Calculated electron affinity and band gap for films with (110) faces

GPAW 26.7.0 was used to calculate the electron affinity and band gap of 11 films with (110) faces with LDA, and the results were entered in the table. Before these calculations, all structures had been relaxed using PBEsol.

| crystal | crystal structure | film | electron affinity (eV) | band gap (eV) |
|---|---|---|---|---|
| Hg2SeS(110) | Pmc2_1 | 11.0 Å | 5.2 | 0.4 |
| AlSb(110) | zinc blende | 13.1 Å | 4.4 | 0.6 |
| SnS(110) | Pnma | 3.8 Å | 4.5 | 0.8 |
| SnO2(110) | rutile | 6.7 Å | 6.9 | 1.1 |
| Cd2As2O7(110) | C2/m | 16.4 Å | 5.8 | 1.7 |
| SiC(110) | zinc blende | 10.8 Å, H-capped | 3.5 | 1.7 |
| MgCdTe2(110) | I-42d | 11.4 Å | 4.0 | 1.8 |
| K2HgO2(110) | I4/mmm | 8.3 Å | 2.3 | 2.2 |
| ZnS(110) | zinc blende | 9.5 Å | 3.9 | 2.3 |
| CsTlICl(110) | P4mm | 6.8 Å | 2.0 | 3.2 |
| SiO2(110) | C222_1 | 4.4 Å | 2.4 | 5.9 |

Crystals with a larger electron affinity tended to have a smaller band gap. The tendency did not hold for Cd2As2O7(110) and AlSb(110). With a larger electron affinity (5.8 eV against 4.4 eV), Cd2As2O7(110) nevertheless had the larger band gap of the two (1.7 eV against 0.6 eV). SnO2(110) showed the largest electron affinity in the table (6.9 eV), while the smallest electron affinity, 2.0 eV, was found for CsTlICl(110).